# Results for crystals that contain platinum: density of states near the Fermi level, maximum atomic spin moment and Fermi velocity

Below are density of states near the Fermi level, maximum atomic spin moment and Fermi velocity for 8 crystals that contain platinum. All numbers come from our own PBEsol calculations in GPAW.

| crystal | structure | DOS within 0.2 eV of the Fermi level (states/eV per atom) | max. spin moment of an atom (μB) | mean Fermi velocity (×10⁵ m/s) |
|---|---|---|---|---|
| CoAgPtRu | Pmmm | 1.454 | 1.8 | 2.6 |
| FeCoPt2 | Heusler | 1.447 | 3.0 | 2.5 |
| TiCuPt | half-Heusler | 1.317 | 0.5 | 2.8 |
| Mn3Pt | Cu3Au type | 1.206 | 0.5 | 3.5 |
| Co2NiPt | Cmmm | 1.093 | 1.7 | 3.2 |
| FeCuPt2 | P4/mmm | 0.764 | 3.1 | 3.6 |
| FePt2 | I4/mmm | 0.738 | 2.9 | 5.1 |
| MnPt | CsCl type | 0.612 | 3.7 | 5.7 |

We see a general tendency for a higher density of states near the Fermi level to go with a lower Fermi velocity. CoAgPtRu and FeCoPt2 do not fit the tendency. With the higher density of states near the Fermi level (1.454 states/eV per atom against 1.447 states/eV per atom), CoAgPtRu still has the higher Fermi velocity (2.6 ×10⁵ m/s against 2.5 ×10⁵ m/s).